# Table of Poisson's ratio, Debye temperature and band gap for crystals of space group P-43m

The table below lists the Poisson's ratio, Debye temperature and band gap of 15 crystals of space group P-43m, calculated with LDA in VASP.

| crystal | Poisson's ratio | elastic Debye temperature (K) | band gap (eV) |
|---|---|---|---|
| Al4PN3 | 0.28 | 760.6 | 0.0 |
| Si3As4 | 0.24 | 376.5 | 0.2 |
| Ge3As4 | 0.26 | 287.1 | 0.0 |
| In4As3P | 0.30 | 251.4 | 0.0 |
| ZnBe3Se4 | 0.26 | 398.7 | 2.5 |
| Cd4TeSe3 | 0.37 | 177.8 | 0.4 |
| Ga3InAs4 | 0.27 | 308.1 | 0.1 |
| Zn3CdTe4 | 0.32 | 210.7 | 1.0 |
| In4PN3 | 0.33 | 338.0 | 0.0 |
| Zn3BeSe4 | 0.30 | 309.7 | 1.9 |
| Cd3HgTe4 | 0.35 | 157.5 | 0.2 |
| Ga4Sb3As | 0.26 | 274.1 | 0.0 |
| Ga4PN3 | 0.27 | 548.8 | 0.0 |
| Zn3HgSe4 | 0.33 | 233.5 | 0.6 |
| B4As3N | 0.16 | 794.1 | 0.3 |

- Within this set, the band gap does not follow the Debye temperature in any recognizable way.
- A similar Debye temperature, 308.1 K for Ga3InAs4 and 309.7 K for Zn3BeSe4, does not imply a similar band gap here, since the values are 0.1 eV and 1.9 eV.
- A mean band gap of 1.5 eV is found for the 4 crystals that contain zinc, against 0.1 eV for all others in the table.

Measured band gaps are usually larger than those obtained with LDA.